In this section we compare 9 films that contain oxygen. With HSE06@PBE in GPAW, we calculate their electron affinity and band gap, which the table lists. The crystal structures come from an earlier relaxation with LDA.

| crystal | crystal structure | film | electron affinity (eV) | band gap (eV) |
|---|---|---|---|---|
| SnSiO4(010) | Cmmm | 12.8 Å | 5.12 | 3.446 |
| SnO2(100) | I4_1/amd | 8.0 Å | 4.95 | 3.296 |
| Ta2O5(110) | Cmmm | 3.7 Å | 3.18 | 4.740 |
| Al2O3(0001) | R-3c | 10.8 Å | 1.28 | 6.386 |
| NbAlO4(010) | Cmmm | 12.9 Å | 4.67 | 3.571 |
| Li2ZrMoO6(11-20) | R-3 | 5.1 Å | 2.82 | 5.328 |
| NbBO4(110) | I4_1/amd | 4.4 Å | 4.45 | 4.543 |
| In2O3(0001) | R-3c | 9.6 Å | 4.56 | 2.989 |
| HfSiO4(010) | Cmmm | 9.7 Å | 4.98 | 3.074 |

SnSiO4(010) has the largest electron affinity in the table (5.12 eV), and Al2O3(0001) has the smallest electron affinity (1.28 eV). The band gap and the electron affinity mostly move in opposite directions: a larger band gap usually comes with a smaller electron affinity. The trend breaks for SnSiO4(010) and In2O3(0001). Although the band gap of SnSiO4(010) is larger (3.446 eV, compared with 2.989 eV for In2O3(0001)), the electron affinity of SnSiO4(010) is larger (5.12 eV, compared with 4.56 eV).